For 11 crystals that contain vanadium we calculated the maximum atomic spin moments with PBEsol in SIESTA, and the results are gathered in the table below. The crystal structures used here had been relaxed beforehand with r2SCAN. Unlike the other columns, the mean atomic mass comes straight from the formula rather than from the calculations.

```json
[
  {"crystal": "VSiO4 (I4_1md)", "max. spin moment of an atom (μB)": 1.0, "mean atomic mass (u)": 23.8},
  {"crystal": "HfVO4 (Pc)", "max. spin moment of an atom (μB)": 1.0, "mean atomic mass (u)": 48.9},
  {"crystal": "VCo2Ni (R-3m)", "max. spin moment of an atom (μB)": 0.5, "mean atomic mass (u)": 56.9},
  {"crystal": "VPtSi (Pnma)", "max. spin moment of an atom (μB)": 0.8, "mean atomic mass (u)": 91.4},
  {"crystal": "LiVMnF6 (P4_2nm)", "max. spin moment of an atom (μB)": 4.5, "mean atomic mass (u)": 25.2},
  {"crystal": "NbVO4 (C2/c)", "max. spin moment of an atom (μB)": 1.6, "mean atomic mass (u)": 34.6},
  {"crystal": "TaV2Co6Ni3 (R-3m)", "max. spin moment of an atom (μB)": 0.5, "mean atomic mass (u)": 67.7},
  {"crystal": "Ta2VCo6Ni3 (R3m)", "max. spin moment of an atom (μB)": 0.4, "mean atomic mass (u)": 78.5},
  {"crystal": "NbV2SnO8 (Immm)", "max. spin moment of an atom (μB)": 1.4, "mean atomic mass (u)": 36.8},
  {"crystal": "TiV3O8 (Pm)", "max. spin moment of an atom (μB)": 1.1, "mean atomic mass (u)": 27.4},
  {"crystal": "NbVO4 (P-42_1m)", "max. spin moment of an atom (μB)": 1.7, "mean atomic mass (u)": 34.6}
]
```

The largest maximum atomic spin moment in the table belongs to LiVMnF6 (4.5 μB), and the smallest to Ta2VCo6Ni3 (0.4 μB). Sorting the table by mean atomic mass shows the maximum atomic spin moment mostly falling, so crystals with a higher mean atomic mass usually have a smaller maximum atomic spin moment. NbVO4 (C2/c) and VSiO4 break the pattern: NbVO4 (C2/c) has the higher mean atomic mass of the two (34.6 u versus 23.8 u), and still its maximum atomic spin moment (1.6 μB) is larger than that of VSiO4 (1.0 μB). Averaged over the 3 crystals that contain nickel, the maximum atomic spin moment is 0.5 μB, compared with 1.6 μB for the rest.